Distance to the site's neighbours and gap between filled and empty levels of selenium-doped crystals that contain sulfur

Using VASP 6.6.1 and PBEsol, we calculated the distance to the site's neighbours and gap between filled and empty levels of 19 selenium-doped crystals that contain sulfur, and the table that follows lists them for each crystal.

```
crystal  crystal structure                             defect  mean distance to neighbours (Å)  gap between filled and empty levels (eV)
CdS2                  Pa-3         Se-doped, cell of 24 atoms                           2.2246                                     1.021
KS                   P-62m         Se-doped, cell of 36 atoms                           2.2796                                     1.325
PdS                 P4_2/m         Se-doped, cell of 32 atoms                           2.4128                                     0.000
As2S3                    –  Se-doped, sheet, cell of 20 atoms                           2.4188                                     2.103
ZnGaPS                 R3m         Se-doped, cell of 28 atoms                           2.4471                                     1.747
MgZn2S3               P3m1         Se-doped, cell of 48 atoms                           2.4642                                     2.191
CuInS2               I-42d         Se-doped, cell of 32 atoms                           2.5011                                     0.016
Al2CdS4             spinel         Se-doped, cell of 28 atoms                           2.5320                                     2.257
Li3NbS4              P-43m         Se-doped, cell of 32 atoms                           2.5748                                     2.718
Pt2SnS6                  –  Se-doped, sheet, cell of 27 atoms                           2.6156                                     1.369
Cd2HgS3               P3m1         Se-doped, cell of 36 atoms                           2.6253                                     0.181
MnS                   R-3m         Se-doped, cell of 28 atoms                           2.6324                                     0.348
HgS            zinc blende         Se-doped, cell of 32 atoms                           2.6442                                     0.000
ZrS2                     –  Se-doped, sheet, cell of 36 atoms                           2.6837                                     0.969
ZrSiS               P4/nmm         Se-doped, cell of 24 atoms                           2.7254                                     0.000
NaInS2                R-3m         Se-doped, cell of 28 atoms                           2.8206                                     1.712
CaPbS2                R-3m         Se-doped, cell of 28 atoms                           2.9564                                     1.582
PbSnS2                R-3m         Se-doped, cell of 28 atoms                           2.9733                                     0.084
BaNa2S2              P-3m1         Se-doped, cell of 30 atoms                           3.0313                                     2.880
```

For this set of crystals, the distance to the site's neighbours neither rises nor falls in any recognisable way with the gap between filled and empty levels. As for the distance to the site's neighbours, the two ends of the range are marked by Se-doped BaNa2S2 with 3.0313 Å and by Se-doped CdS2 with 2.2246 Å.